For 11 crystals that contain hafnium, effective hole masses were computed at the GLLB-SC level with GPAW, as listed below. Geometry relaxation was done separately, with r2SCAN+D3(BJ). The column of mean atomic mass was taken from the formulas, not computed.

| crystal | mean atomic mass (u) | hole mass (mₑ) |
|---|---|---|
| HfSeS (Cm) | 97 | 0.346 |
| Hf3Se2S4 (P-1) | 91 | 0.773 |
| HfPtSe2S2 (P3m1) | 99 | 1.359 |
| HfSeS (C2/m) | 97 | 0.308 |
| ZrHfSe3S (Cm) | 90 | 0.327 |
| Hf2TiS6 (C2/m) | 66 | 0.766 |
| Zr4HfPtS12 (C2/m) | 62 | 1.021 |
| ZrHf4Se10 (C2/m) | 106 | 0.350 |
| ZrHfS4 (C2/m) | 66 | 0.872 |
| ZrHfTiS6 (R3) | 57 | 0.769 |
| HfPtSe2S2 (Pm) | 99 | 1.012 |

The effective hole mass is largest for HfPtSe2S2 (P3m1) at 1.359 mₑ and smallest for HfSeS (C2/m) at 0.308 mₑ. Knowing the mean atomic mass of an entry says little about its effective hole mass in this table. 3 entries contain platinum. Their effective hole mass averages 1.131 mₑ, compared with 0.564 mₑ for the others.